Calculations with PBEsol+SOC in GPAW 26.7.0 provided the minimum direct gaps for the 14 crystals that contain nitrogen in the following table. Structural relaxation preceded the calculations and was done with PBE. Mean atomic masses were obtained from the formulas, not from the calculations.

\begin{tabular}{lrrr}
\hline
crystal & structure & minimum direct gap (eV) & mean atomic mass (u) \\
\hline
AlBN2 & P3m1 & 4.7 & 16.45 \\
AlN & wurtzite & 4.0 & 20.49 \\
AlGa2B3N6 & P3m1 & 2.7 & 23.57 \\
ScGaN2 & R-3m & 2.6 & 35.67 \\
ScAlN2 & R-3m & 2.5 & 24.99 \\
ScBN2 & P3m1 & 2.4 & 20.95 \\
ScInN2 & R-3m & 2.3 & 46.95 \\
ScGaN2 & P3m1 & 2.2 & 35.67 \\
YGaN2 & P3m1 & 1.0 & 46.66 \\
Sc3InN4 & Cmmm & 0.7 & 38.21 \\
Sc3GaN4 & Cmmm & 0.5 & 32.58 \\
InBN2 & P3m1 & 0.3 & 38.41 \\
Sc3AlN4 & Cmmm & 0.2 & 27.23 \\
GaInN2 & P3m1 & 0.2 & 53.14 \\
\hline
\end{tabular}

- The minimum direct gap rises steadily along Sc3AlN4 0.2 eV, Sc3GaN4 0.5 eV, Sc3InN4 0.7 eV, where a single element is replaced by the next one down its group.
- Crystals with a higher mean atomic mass mostly have a smaller minimum direct gap.
- Compared with Sc3AlN4, ScInN2 has the higher mean atomic mass (46.95 u against 27.23 u), but its minimum direct gap, 2.3 eV, is larger than the 0.2 eV of Sc3AlN4.